This table holds calculated density of states near the Fermi level and maximum atomic spin moment for 11 films with (111) faces. The method is revPBE, the program FLEUR. All structures had first been relaxed, using PBEsol.

<table>
<tr><th>crystal</th><th>crystal structure</th><th>film</th><th>DOS within 0.2 eV of the Fermi level (states/eV per atom)</th><th>max. spin moment of an atom (μB)</th></tr>
<tr><td>FeNi3(111)</td><td>–</td><td>8 Å, Ni at the surface</td><td>0.80</td><td>2.93</td></tr>
<tr><td>Fe2Ni3Pt3(111)</td><td>–</td><td>8 Å, Pt at the surface</td><td>0.76</td><td>2.96</td></tr>
<tr><td>Pr(111)</td><td>fcc</td><td>5.2 Å</td><td>6.06</td><td>2.24</td></tr>
<tr><td>Fe3Ge(111)</td><td>Cu3Au type</td><td>4.1 Å</td><td>1.00</td><td>2.35</td></tr>
<tr><td>CoAg(111)</td><td>–</td><td>8 Å, Ag at the surface</td><td>0.43</td><td>1.69</td></tr>
<tr><td>Fe3Ni(111)</td><td>Cu3Au type</td><td>8.1 Å</td><td>1.22</td><td>2.68</td></tr>
<tr><td>CoPt(111)</td><td>–</td><td>8 Å, Pt at the surface</td><td>0.89</td><td>1.80</td></tr>
<tr><td>Fe(111)</td><td>fcc</td><td>5.9 Å</td><td>1.67</td><td>1.41</td></tr>
<tr><td>Co(111)</td><td>–</td><td>8 Å, Co at the surface</td><td>0.73</td><td>1.76</td></tr>
<tr><td>VPt3(111)</td><td>Cu3Au type</td><td>4.5 Å</td><td>0.95</td><td>0.27</td></tr>
<tr><td>MnPt3(111)</td><td>Cu3Au type</td><td>6.7 Å</td><td>1.06</td><td>4.01</td></tr>
</table>

The density of states near the Fermi level does not follow the maximum atomic spin moment in any clear way here. At 4.01 μB, the maximum atomic spin moment of MnPt3(111) is the largest in the table. At 0.27 μB, that of VPt3(111) is the smallest.